**A table of maximum gap near the Fermi level and maximum atomic spin moment for point defects in crystals that contain tellurium**

Calculations with r2SCAN, carried out in VASP 6.6.1, give the maximum gap near the Fermi level and maximum atomic spin moment of the 6 point defects in crystals that contain tellurium listed below.

| crystal | crystal structure | defect | max. gap near the Fermi level (eV) | max. spin moment of an atom (μB) |
|---|---|---|---|---|
| CdTe | zinc blende | Fe-doped, cell of 32 atoms | 0.554 | 3.40 |
| CrGeTe3 | – | 25% V, sheet | 0.418 | 3.34 |
| ZnTe | zinc blende | Ru-doped, cell of 32 atoms | 0.695 | 1.47 |
| Na2Cu2TeO6 | C2/m | N-doped, cell of 44 atoms | 0.673 | 0.63 |
| BeTe | zinc blende | Ge-doped, cell of 54 atoms | 1.647 | 0.45 |
| WTeSe | – | P-doped, sheet, cell of 36 atoms | 0.827 | 0.18 |

The maximum gap near the Fermi level spans from 0.418 eV for CrGeTe3 with 25% V up to 1.647 eV for Ge-doped BeTe. In most cases, a crystal with a larger maximum gap near the Fermi level has a smaller maximum atomic spin moment. An exception to the tendency is found in Fe-doped CdTe and CrGeTe3 with 25% V, where the maximum gap near the Fermi level is larger for Fe-doped CdTe (0.554 eV versus 0.418 eV) while the maximum atomic spin moment of Fe-doped CdTe is larger (3.40 μB versus 3.34 μB).